Minimum direct gap and mean nearest-neighbour distance, computed for films that contain antimony

This table covers 8 films that contain antimony. Their minimum direct gap and mean nearest-neighbour distance were calculated with PBE using SIESTA 5.4.2.

| crystal | crystal structure | film | minimum direct gap (eV) | mean nearest-neighbour distance (Å) |
|---|---|---|---|---|
| Ga3Sb2P(110) | – | 13 Å, P at the surface | 0.315 | 2.57 |
| InSb(110) | zinc blende | 14.1 Å | 0.452 | 2.87 |
| ZnSnSbP(110) | – | 9 Å, P at the surface | 0.546 | 2.55 |
| ZnSnSbAs(110) | – | 9 Å, As at the surface | 0.597 | 2.62 |
| GaSb(110) | zinc blende | 8.8 Å | 0.878 | 2.70 |
| AlGaSbP(11-20) | P3m1 | 6.2 Å | 0.890 | 2.45 |
| Ga2SbP(11-20) | P3m1 | 6.2 Å | 0.897 | 2.46 |
| Ga4SbAsP2(11-20) | – | 8 Å, As at the surface | 1.175 | 2.44 |

Between Ga3Sb2P(110), at 0.315 eV, and Ga4SbAsP2(11-20), at 1.175 eV, lie all other minimum direct gaps of the table. In most cases, a crystal whose minimum direct gap is larger has a smaller mean nearest-neighbour distance.

Compared with Ga3Sb2P(110), GaSb(110) has a larger minimum direct gap, 0.878 eV against 0.315 eV. Even so, its mean nearest-neighbour distance of 2.70 Å is larger than that of Ga3Sb2P(110), 2.57 Å. The 5 crystals that contain gallium have a mean minimum direct gap of 0.831 eV. The others average 0.532 eV.